Maximum gap near the Fermi level and maximum atomic spin moment for point defects in crystals that contain oxygen

Below are the maximum gap near the Fermi level and maximum atomic spin moment of 6 point defects in crystals that contain oxygen, each obtained from an optB88-vdW calculation in VASP 6.6.1. Structures: relaxed with HSE06 before these calculations.

| crystal | crystal structure | defect | max. gap near the Fermi level (eV) | max. spin moment of an atom (μB) |
|---|---|---|---|---|
| KZn2BBr2O3 | R32 | As-doped, cell of 36 atoms | 1.70 | 0.31 |
| Al4CO4 | Cmc2_1 | 3.12% Pb | 1.71 | 0.26 |
| GeO2 | P3_121 | Bi-doped, cell of 27 atoms | 2.03 | 0.21 |
| LiH3C3N3ClO3 | R3m | Se-doped, cell of 56 atoms | 2.87 | 0.50 |
| SiO2 | I-42d | 25% Bi | 4.00 | 0.27 |
| MgAl2O4 | Cmcm | Cd-doped, cell of 70 atoms | 4.78 | 0.26 |

Across these crystals, the maximum gap near the Fermi level does not follow the maximum atomic spin moment in any clear way. The largest maximum gap near the Fermi level belongs to Cd-doped MgAl2O4, at 4.78 eV. The smallest maximum gap near the Fermi level belongs to As-doped KZn2BBr2O3, at 1.70 eV.